## Calculated Fermi velocities of crystals of two elements

Below are 12 crystals of two elements with their Fermi velocities. The values come from revPBE+D3(BJ) calculations in Quantum ESPRESSO 7.5. The mean atomic mass is not a calculated result. It follows from the formula.

```
crystal,mean atomic mass (u),mean Fermi velocity (×10⁵ m/s)
BaCd (CsCl type),124.9,6.17
Ga2Au (antifluorite),112.1,11.18
InSb (rock salt),118.3,9.75
In2Au (antifluorite),142.2,11.37
BaZn (CsCl type),101.4,6.21
Mg2Sb (antifluorite),56.8,7.98
Al2Au (antifluorite),83.6,10.88
InS (rock salt),73.4,7.80
Li3Cd (Fm-3m),33.3,8.09
InSe (rock salt),96.9,8.62
Li3Au (Fm-3m),54.4,7.50
AuBr (rock salt),138.4,4.69
```

The mean atomic mass does not follow the Fermi velocity in any evident way in these data. The extremes of Fermi velocity are In2Au with 11.37 ×10⁵ m/s and AuBr with 4.69 ×10⁵ m/s. Along Al2Au 10.88 ×10⁵ m/s, Ga2Au 11.18 ×10⁵ m/s, In2Au 11.37 ×10⁵ m/s, where one element moves down its group, the Fermi velocity rises throughout.